C/a ratio, lattice parameter a and density for a set of crystals of space group I4_1/amd

The following table gives calculated values for 6 crystals of space group I4_1/amd: the c/a ratio, lattice parameter a and density, obtained with PBEsol in the unnamed plane-wave code.

```
crystal    c/a  a (Å)  density (g/cm³)
Sn       0.541   5.83              7.3
HfSiO4   0.906   6.58              7.0
Ge       0.547   5.12              6.6
LaSi2    3.264   4.26              5.2
ZrSiO4   0.903   6.62              4.7
Cs       3.623   5.02              1.9
```

On the whole, the density and the c/a ratio move in opposite directions: where the density is higher, the c/a ratio is mostly smaller. Not every pair follows the tendency. HfSiO4 has the higher density (7.0 g/cm³, compared with 6.6 g/cm³ for Ge), yet its c/a ratio is larger (0.906, compared with 0.547). Of the crystals in the table, Cs has the largest c/a ratio (3.623) and Sn has the smallest c/a ratio (0.541).